Films that contain bismuth: ionisation energy and surface energy

Here we have 10 films that contain bismuth, and for each one the ionisation energy and surface energy were calculated with r2SCAN, using the unnamed plane-wave code.

| crystal | crystal structure | film | ionisation energy (eV) | surface energy (J/m²) |
|---|---|---|---|---|
| Sr2ScBiO6(11-20) | R-3 | 5.8 Å | 5.713 | 1.13 |
| SrBiClO2(100) | Cmcm | 8.5 Å | 5.987 | 1.02 |
| Na3BiO4(100) | I-42m | 5.2 Å | 6.056 | 0.74 |
| Cd2Ag3BiO6(010) | C2/m | 10.1 Å | 5.177 | 0.63 |
| BaAgBi(11-20) | P6_3/mmc | 4.9 Å | 3.739 | 0.60 |
| AlInBiAs(11-20) | R3m | 6.7 Å | 4.864 | 0.53 |
| AlGaBiAs(11-20) | R3m | 12.6 Å | 4.596 | 0.42 |
| Ga2BiSb(11-20) | R3m | 4.5 Å | 4.771 | 0.38 |
| CuBiTeO(100) | P4/nmm | 10.0 Å | 3.942 | 0.38 |
| BaSrBiCl(110) | P4/mmm | 9.9 Å | 3.258 | 0.26 |

If you run down the column, Sr2ScBiO6(11-20) has the highest surface energy at 1.13 J/m², and BaSrBiCl(110) has the lowest at 0.26 J/m². Looking across the table, a higher ionisation energy tends to come with a higher surface energy. An exception is Ga2BiSb(11-20): its ionisation energy is higher than that of BaAgBi(11-20) (4.771 eV against 3.739 eV), yet its surface energy is lower (0.38 J/m² against 0.60 J/m²). Likewise, if you compare Na3BiO4(100) with Sr2ScBiO6(11-20), you find that the ionisation energy of Na3BiO4(100) is higher, at 6.056 eV versus 5.713 eV, but the surface energy of Na3BiO4(100) (0.74 J/m²) is lower than that of Sr2ScBiO6(11-20) (1.13 J/m²). The mean surface energy is 0.78 J/m² for the 5 crystals that contain oxygen and 0.44 J/m² for all the rest.